### Point defects in crystals that contain copper: distance to the site's neighbours and change in volume per atom

Calculated values of distance to the site's neighbours and change in volume per atom are tabulated for 7 point defects in crystals that contain copper. The method is PET-MAD-S 1.6 and the program UPET.

```
crystal    crystal structure                                                               defect  mean distance to neighbours (Å)  change in volume (%)
LaCuO3                  R-3c                                                             12.5% Cd                            2.141                 3.248
CuSnPF                P4/mmm                                                             12.5% Ag                            2.350                 0.794
InCuSe2                 P3m1                       25% Cd, +1% biaxial strain in the (0001) plane                            2.654                 0.412
Cu3SbTe4               I-42m                                           Ag-doped, cell of 32 atoms                            2.740                 1.486
Al5Cu3Ru2               C2/m                                                               20% Ge                            2.746                 0.730
CuAu3                 P4/mmm  Pd-doped, +1.5% biaxial strain in the (001) plane, cell of 32 atoms                            2.822                -0.539
SrCu4As2                R-3m                                           Lu-doped, cell of 28 atoms                            3.209                -3.049
```

On the whole, the change in volume per atom is smaller where the distance to the site's neighbours is larger. Compare Ag-doped Cu3SbTe4 with CuSnPF with 12.5% Ag: the distance to the site's neighbours is 2.740 Å and 2.350 Å respectively, so Ag-doped Cu3SbTe4 has the larger distance to the site's neighbours, yet its change in volume per atom is larger (1.486 % against 0.794 %). The distance to the site's neighbours ranges from 2.141 Å for LaCuO3 with 12.5% Cd to 3.209 Å for Lu-doped SrCu4As2.